# Calculated lattice parameter a and density of crystals of the Cu3Au type

This table holds calculated lattice parameter a and density for 18 crystals of the Cu3Au type. The calculations were done in UPET at the PET-OMat-S level. Unlike the other columns, the mean atomic mass is taken from the formula, not from the calculations.

```
crystal  mean atomic mass (u)   a (Å)  density (g/cm³)
Li3Si                    12.2  3.9126              1.4
Ti3Sn                    65.6  4.1591              6.1
MgIn3                    92.2  4.6591              6.1
Ti3Ag                    62.9  4.0947              6.1
La3Ga                   121.6  4.9405              6.7
Zr3Ag                    95.4  4.4106              7.4
La3Tl                   155.3  5.0801              7.9
TiCo3                    56.2  3.5736              8.2
Nb3Sn                    99.4  4.2387              8.7
Co3Ag                    71.2  3.6933              9.4
NiAg3                    95.6  3.9966              9.9
YPb3                    177.6  4.8990             10.0
LaBi3                   191.5  5.0214             10.0
Fe3Au                    91.1  3.7702             11.3
LuPd3                   123.6  4.0761             12.1
ZrHg3                   173.2  4.4523             13.0
YAu3                    170.0  4.3594             13.6
PdPt3                   172.9  3.9571             18.5
```

No crystal in the table exceeds the density of PdPt3, which is 18.5 g/cm³, and none falls below that of Li3Si, which is 1.4 g/cm³. In most cases, the crystals with a higher mean atomic mass are also those with a higher density. The tendency does not hold for La3Tl and Fe3Au. With 155.3 u against 91.1 u, La3Tl has the higher mean atomic mass, but with 7.9 g/cm³ against 11.3 g/cm³, its density is lower. Although the atoms of La3Tl are heavier than those of Fe3Au, La3Tl is the less dense crystal. This is explained by the space its atoms occupy: the volume per atom is 32.776 Å³ for La3Tl and 13.398 Å³ for Fe3Au. Since density is mean atomic mass over volume per atom, the larger volume outweighs the heavier atoms. We also find the tendency broken for MgIn3 relative to TiCo3. Even though the mean atomic mass of MgIn3 is higher (92.2 u, against 56.2 u for TiCo3), the computed density of MgIn3, 6.1 g/cm³, is lower than the 8.2 g/cm³ obtained for TiCo3. Why is MgIn3 less dense than TiCo3 when its atoms are heavier? Density is the mean atomic mass divided by the volume per atom, and the volume per atom of MgIn3 is 25.285 Å³, compared with 11.410 Å³ for TiCo3. The larger volume more than makes up for the greater mass.